Elastic constant C12, formation energy, volume per atom and minimum optical phonon frequency across a set of crystals that contain magnesium

We have now calculated the elastic constant C12, formation energy, volume per atom and minimum optical phonon frequency for 17 crystals that contain magnesium, using MACE-MPA-0 in MACE, and the results are collected in the table.

```
crystal,structure,C12 (GPa),formation energy (eV/atom),volume per atom (Å³),min. optical phonon at Γ (cm⁻¹)
MgCu4S5,R3m,59,-0.39,18.98,32.3
Mg2TiGeSe6,R3,53,-0.78,23.25,33.2
MgPbSeS,P3m1,27,-0.83,31.53,35.0
MgMnSe2,R3m,37,-0.85,26.77,46.9
MgZn4S5,I-4m2,29,-0.93,20.78,61.4
Mg3ZnSe4,P-6m2,56,-1.04,24.73,-74.5
Mg2BeSeS2,P3m1,45,-1.09,21.63,46.0
LiMg2InS4,I-42m,39,-1.19,23.23,104.2
MgS,wurtzite,46,-1.43,23.19,94.3
MgCu2SiO4,P-3m1,83,-1.52,10.88,77.9
BaMgS2,R-3m,47,-1.62,25.25,103.9
Ca8MgCdSe10,P3m1,44,-1.69,31.38,26.7
Mg2Zn2SnO5,R3m,143,-1.91,13.50,20.0
Mg2GaIn3O8,R-3m,94,-2.07,12.57,78.1
Mg4ZnO5,I4/mmm,56,-2.55,9.77,125.4
Mg4SiGeO8,P3m1,73,-2.67,11.12,131.5
MgZr2ZnO6,R3,114,-2.93,12.08,75.6
```

Where the elastic constant C12 is higher, the volume per atom is usually smaller. The trend does not hold for BaMgS2 compared with MgZn4S5. With 47 GPa against 29 GPa, BaMgS2 has the higher elastic constant C12, but its volume per atom of 25.25 Å³ is larger than that of MgZn4S5, which is 20.78 Å³. In the table above, a negative frequency stands for an imaginary one. Any imaginary frequency means the structure is not stable in this form. As a caveat, this kind of calculation does not show which of these crystals can be made, and some exist only on paper.